For 17 point defects in crystals that contain tungsten, the density of states near the Fermi level, distance to the site's neighbours and change in volume per atom given in the table were obtained from PBE calculations performed with the unnamed code.

```
crystal     crystal structure                      defect  DOS within 0.4 eV of the Fermi level (states/eV per atom)  mean distance to neighbours (Å)  change in volume (%)
HfNbW2C3                  R3m  Mo-doped, cell of 28 atoms                                                        0.3                            2.163                 -0.87
TaW3Si7Ge                  Cm                    16.7% Ti                                                        0.2                            2.650                  0.47
TaWMo2                   Cmm2                    11.1% Ti                                                        0.5                            2.788                 -0.27
W3MoSi8                  Cmmm  As-doped, cell of 36 atoms                                                        0.2                            2.665                  0.69
Al5W                   P6_322  Si-doped, cell of 36 atoms                                                        0.2                            2.774                 -0.50
Ni3W4                    Fmm2                    12.5% Mn                                                        0.9                            2.716                 -2.34
W                         bcc  Hf-doped, cell of 32 atoms                                                        0.4                            2.804                  0.74
NbVW2                    P2/m                    12.5% Re                                                        0.7                            2.733                 -0.58
Pt3W                   I4/mmm                      20% Re                                                        0.7                            2.799                 -0.31
WSiC2                  P6_3mc  Cr-doped, cell of 32 atoms                                                        0.4                            2.000                 -0.86
TaW3Si8                I4/mmm  Al-doped, cell of 24 atoms                                                        0.3                            2.665                  0.72
Ti3Al2W3C4              P-3m1  Nb-doped, cell of 48 atoms                                                        0.4                            2.142                  0.26
IrWO4                  I4_1md                    12.5% Sb                                                        0.5                            2.213                  1.71
WSiGe                      Cm                    6.67% Sb                                                        0.2                            2.758                  1.25
Ti3WC4                   R-3m  Zr-doped, cell of 32 atoms                                                        0.3                            2.246                  1.79
WMo4                     C2/m                    6.25% Ta                                                        0.6                            2.764                  0.59
W2MoN3                   P3m1                      25% Zr                                                        0.7                            2.104                  4.90
```

In this set of crystals, knowing the density of states near the Fermi level gives little indication of the change in volume per atom. Among the crystals in the table, W2MoN3 with 25% Zr has the largest change in volume per atom (4.90 %), whereas Ni3W4 with 12.5% Mn has the smallest (-2.34 %). For the 4 crystals that contain molybdenum, the mean change in volume per atom amounts to 1.48 %, whereas the other crystals have a mean of 0.11 %.